## Band gap, ionisation energy and electron affinity of films with (110) faces

17 films with (110) faces, band gap, ionisation energy and electron affinity. All values calculated with PBE in VASP 6.6.1. The calculations use structures relaxed earlier with PBEsol.

| crystal | crystal structure | film | band gap (eV) | ionisation energy (eV) | electron affinity (eV) |
|---|---|---|---|---|---|
| Si3Ge2(110) | C2/m | 7.7 Å, H-capped | 1.50 | 4.8 | 3.320 |
| SiGeO4(110) | I4_1md | 4.3 Å | 3.23 | 8.7 | 5.432 |
| GaInP2(110) | I-42d | 6.0 Å | 0.59 | 5.3 | 4.701 |
| InP(110) | zinc blende | 10.4 Å | 1.07 | 5.2 | 4.094 |
| GaCuSe2(110) | I-42d | 3.9 Å | 1.88 | 5.5 | 3.669 |
| SiC(110) | zinc blende | 15.4 Å, H-capped | 1.68 | 5.1 | 3.398 |
| C(110) | diamond | 20.1 Å, H-capped | 1.96 | 3.0 | 1.001 |
| Sn(110) | diamond | 6.9 Å, H-capped | 0.85 | 4.6 | 3.773 |
| AlN(110) | zinc blende | 9.3 Å | 2.59 | 5.7 | 3.075 |
| CdGeP2(110) | I-42d | 10.1 Å | 0.94 | 5.4 | 4.420 |
| Sb4Te3Se3(110) | P-1 | 7.0 Å | 0.68 | 4.9 | 4.184 |
| GaN(110) | zinc blende | 8.0 Å | 1.55 | 5.7 | 4.189 |
| SiO2(110) | C222_1 | 4.4 Å | 5.52 | 8.3 | 2.824 |
| MgSiN2(110) | I-42d | 14.7 Å | 2.75 | 5.3 | 2.550 |
| ZnF2(110) | rutile | 6.7 Å | 3.37 | 8.3 | 4.972 |
| HgTe(110) | – | 12 Å, Te at the surface | 0.41 | 4.8 | 4.383 |
| SrF2(110) | fluorite | 10.2 Å | 5.49 | 6.4 | 0.932 |

Ionisation energy: maximum 8.7 eV (SiGeO4(110)), minimum 3.0 eV (C(110)). In most cases, the larger the band gap, the higher the ionisation energy. C(110) and GaInP2(110) depart from this. The band gap of C(110) is larger (1.96 eV against 0.59 eV), but its ionisation energy is lower (3.0 eV against 5.3 eV).